We calculated the Fermi velocity and mean nearest-neighbour distance of 17 crystals of two elements with BLYP in VASP and list the results below.

```
crystal           mean Fermi velocity (×10⁵ m/s)  mean nearest-neighbour distance (Å)
Ca3Ga (Fm-3m)                                3.8                               3.4415
Ta2Ru (I4/mmm)                               3.7                               2.8072
AlRu (CsCl type)                             5.3                               2.6333
SiC (Pmma)                                   7.4                               1.7788
HfAl3 (I4/mmm)                               6.5                               2.8182
AlCo (CsCl type)                             3.0                               2.4935
MnB2 (P6/mmm)                                4.3                               1.9185
VB (Cmcm)                                    3.7                               2.0273
TaC (rock salt)                              9.1                               2.2661
CuPt (R-3m)                                  7.1                               2.7263
Nb2Ru (I4/mmm)                               3.8                               2.8171
TaB (Cmcm)                                   6.1                               2.1649
Al3Ni (I4/mmm)                               7.1                               2.7464
MoB2 (P6/mmm)                                5.9                               1.9854
YB2 (P6/mmm)                                 5.9                               2.1905
Al3Cu (I4/mmm)                              13.1                               2.8242
ZrC (rock salt)                              5.5                               2.3824
```

Between the mean nearest-neighbour distance and the Fermi velocity of these crystals there is no clear connection.